Films with (110) faces compared by electron affinity and ionisation energy

The table lists the electron affinity and ionisation energy of 10 films with (110) faces, calculated with PBE in Quantum ESPRESSO.

```
crystal        crystal structure              film  electron affinity (eV)  ionisation energy (eV)
SnSiO4(110)               C222_1             5.3 Å                     5.6                    8.22
Cd2As2O7(110)               C2/m            16.7 Å                     5.5                    7.24
CdS(110)             zinc blende            10.5 Å                     4.4                    5.97
CdSe(110)            zinc blende             8.8 Å                     4.4                    5.72
GaCuSe2(110)               I-42d             6.0 Å                     4.5                    5.30
MgSiN2(110)                I-42d             8.2 Å                     2.8                    5.30
CsI(110)               CsCl type             6.6 Å                     1.6                    5.03
Na2HgO2(110)              I4/mmm             9.8 Å                     2.9                    4.79
Sn(110)                  diamond  11.7 Å, H-capped                     4.4                    4.53
Sc4AlN5(110)              I4/mmm             4.5 Å                     2.7                    3.48
```

Where the ionisation energy is higher, the electron affinity is mostly larger too. The tendency does not hold for MgSiN2(110) and Sn(110). Although MgSiN2(110) has the higher ionisation energy of the two (5.30 eV, 4.53 eV), its electron affinity of 2.8 eV is smaller than the 4.4 eV of Sn(110).